The table lists elastic constant C33, density, mean nearest-neighbour distance and longitudinal speed of sound for 8 crystals that contain phosphorus. All values were calculated with LDA in GPAW.

| crystal | structure | C33 (GPa) | density (g/cm³) | mean nearest-neighbour distance (Å) | longitudinal speed of sound (km/s) |
|---|---|---|---|---|---|
| NbP | I4_1md | 283.8 | 6.738 | 2.50 | 7.383 |
| TaP | I4_1md | 314.6 | 11.585 | 2.50 | 5.828 |
| Y4AsPS3 | P-6m2 | 143.1 | 4.400 | 2.68 | 5.256 |
| GaTlAsP | R3m | 130.2 | 6.513 | 2.43 | 4.165 |
| Al3AsP2 | P3m1 | 163.7 | 2.894 | 2.37 | 7.087 |
| In2AsP | P3m1 | 127.8 | 5.375 | 2.55 | 4.444 |
| GaBP2 | P-4m2 | 240.2 | 3.849 | 2.10 | 7.828 |
| In2BAsP2 | I-4m2 | 147.7 | 5.157 | 2.31 | 5.055 |

At 314.6 GPa, TaP has the highest elastic constant C33 in the table. At the other end stands In2AsP, with 127.8 GPa. Where the longitudinal speed of sound is higher, the elastic constant C33 is usually higher too. The tendency fails for GaBP2 and TaP. The longitudinal speed of sound is 7.828 km/s for GaBP2 and 5.828 km/s for TaP. The elastic constant C33 is 240.2 GPa for GaBP2 and 314.6 GPa for TaP, so that of GaBP2 is lower. Averaged over the 5 crystals that contain arsenic, the elastic constant C33 is 142.5 GPa. Averaged over the others, it is 279.5 GPa.